VASP 6.6.1 calculations with PBE give the density, band gap and mean nearest-neighbour distance listed here for 13 crystals of space group R3m that contain oxygen.

```
crystal,density (g/cm³),band gap (eV),mean nearest-neighbour distance (Å)
CaCO3,2.78,4.217,1.515
RbClO3,2.87,5.351,1.821
CsClO3,3.33,5.387,1.869
BaZrO2F2,5.44,4.090,2.233
Zn4CuO5,5.48,0.000,1.990
ScAgO2,5.66,1.800,2.133
Ga2O3,5.83,1.693,1.971
CdCoO2,5.93,0.000,2.018
Ga3BiO7,6.21,0.445,1.929
LaFeO3,6.50,0.626,2.035
ZnCoTeO,6.56,0.000,2.098
ZnGaTlO4,7.48,0.326,2.027
ZrNbPb2O6,8.06,0.000,2.152
```

Among the 3 crystals that contain zinc, the mean band gap is 0.109 eV. Among the others it is 2.361 eV. Crystals with a larger band gap mostly have a lower density. LaFeO3 does not fit this trend. Its band gap is larger than that of Zn4CuO5 (0.626 eV against 0.000 eV), yet its density is higher (6.50 g/cm³ against 5.48 g/cm³).